Listing of volume per atom and band gap for crystals of space group Fddd

Runs with PBE in Quantum ESPRESSO give the volume per atom and band gap of 7 crystals of space group Fddd shown below. Unlike the other values, the mean atomic mass follows directly from the formula.

| crystal | mean atomic mass (u) | volume per atom (Å³) | band gap (eV) |
|---|---|---|---|
| Cr2SiO4 | 28 | 11.32 | 1.67 |
| ScHO | 21 | 11.35 | 1.67 |
| TiSi2 | 35 | 14.18 | 0.00 |
| YHO | 35 | 14.22 | 2.21 |
| TiGe2 | 64 | 16.16 | 0.00 |
| LaHO | 52 | 17.58 | 2.25 |
| RbRu2Ge2 | 87 | 22.29 | 0.00 |

Sorting by volume per atom roughly sorts by mean atomic mass too: the larger the volume per atom, the higher the mean atomic mass, on the whole. Exceptions exist, among them ScHO and Cr2SiO4. The volume per atom of ScHO is larger (11.35 Å³ versus 11.32 Å³), while its mean atomic mass is lower (21 u versus 28 u).

Down one group, the volume per atom rises at each step: ScHO 11.35 Å³, YHO 14.22 Å³, LaHO 17.58 Å³. Of the crystals listed, 4 contain oxygen. Their mean volume per atom is 13.62 Å³, that of the others 17.54 Å³. The volume per atom is largest for RbRu2Ge2, at 22.29 Å³, and smallest for Cr2SiO4, at 11.32 Å³.